Using VASP with PBEsol, formation energy, density of states near the Fermi level and volume per atom were computed for 14 crystals that contain ruthenium, and these values make up the table below. Mean atomic masses need no calculation of this kind, since they follow from the formula.

```
crystal        structure  mean atomic mass (u)  formation energy (eV/atom)  DOS within 0.2 eV of the Fermi level (states/eV per atom)  volume per atom (Å³)
HfRu2N3            P-3m1                    70                     −0.3527                                                      0.614                  9.96
RuMoCN            P6_3mc                    56                      0.1145                                                      0.756                 10.06
NbRuN2          I4_1/amd                    55                     −0.3269                                                      0.630                 10.08
Cu8Ru             I4/mmm                    68                      0.1382                                                      0.681                 11.66
AlGaNi2Cu2Ru2       P4mm                    68                     −0.1358                                                      1.004                 12.10
Ni3Ru4            I4/mmm                    83                      0.1177                                                      1.280                 12.19
Ni3Ru5             Im-3m                    85                      0.3921                                                      1.314                 12.47
TiAlNiRu            P4mm                    59                     −0.6676                                                      0.380                 13.12
AlCoPtRu2           I4mm                    97                     −0.1108                                                      1.259                 13.15
Pt3Ru7              Amm2                   129                      0.0355                                                      1.019                 13.82
AlPtRu              Cmcm                   108                     −0.4550                                                      0.856                 14.04
Pt3RuSi3Ge            R3                   105                     −0.4757                                                      0.389                 14.18
Ti3Nb2Ru5           P2/m                    83                     −0.5275                                                      0.678                 14.63
TaNb4Ru5            P2/m                   106                     −0.2619                                                      0.661                 15.47
```

Of all entries, TaNb4Ru5 shows the largest volume per atom (15.47 Å³), while HfRu2N3 shows the smallest (9.96 Å³). As a rule, though not without exceptions, a larger volume per atom goes together with a higher mean atomic mass in this table. Compare TiAlNiRu with HfRu2N3. With 13.12 Å³ against 9.96 Å³, TiAlNiRu has the larger volume per atom, and still its mean atomic mass is lower: 59 u against 70 u.